# Point defects in crystals that contain scandium, calculated defect formation energy, outward shift of the neighbours and maximum gap near the Fermi level

For 10 point defects in crystals that contain scandium we calculated the defect formation energy, outward shift of the neighbours and maximum gap near the Fermi level with r2SCAN in the unnamed code. The values are set out in the following table.

| crystal | crystal structure | defect | defect formation energy (eV) | mean outward shift of neighbours (Å) | max. gap near the Fermi level (eV) |
|---|---|---|---|---|---|
| ScZrAgS4 | Imma | Zr vacancy, cell of 27 atoms | 9.55 | 0.06 | 0.881 |
| Sc3GaN4 | P4/mmm | Ga vacancy, cell of 31 atoms | 5.02 | 0.18 | 0.727 |
| Sc2GaInN4 | R-3m | N vacancy (next to 3 Ga and 3 Sc), cell of 31 atoms | 3.62 | 0.02 | 1.202 |
| ScAlCu2O4 | P-3m1 | O vacancy (next to 3 Al and 1 Cu), cell of 31 atoms | 5.87 | -0.09 | 2.074 |
| Y3Sc2Al3O12 | Ia-3d | Sc-on-Al antisite, cell of 80 atoms | -0.35 | 0.18 | 5.093 |
| Sc3AlGa2N6 | Cm | Ga vacancy (site 2 of 2), cell of 35 atoms | 6.67 | 0.28 | 1.688 |
| YSc4N5 | C2/m | Y vacancy, cell of 49 atoms | 9.17 | 0.12 | 0.801 |
| Sc2AlGaO6 | Cm | O vacancy (next to 2 Al and 1 Sc), cell of 29 atoms | 6.24 | 0.16 | 2.072 |
| Y3ScAl4In4N12 | P3m1 | Y-on-In antisite (site 1 of 2), cell of 24 atoms | -3.93 | 0.03 | 1.830 |
| Sc3GaO6 | R-3 | Sc-on-Ga antisite, cell of 40 atoms | -4.45 | 0.07 | 4.764 |

Comparing defect formation energy with outward shift of the neighbours across the table shows no obvious pattern. At the top of the range for outward shift of the neighbours is the Ga vacancy in Sc3AlGa2N6, with 0.28 Å. At the bottom is the O vacancy in ScAlCu2O4, with -0.09 Å.

All defects are taken as neutral. Energies refer to exchange of atoms with the pure elements.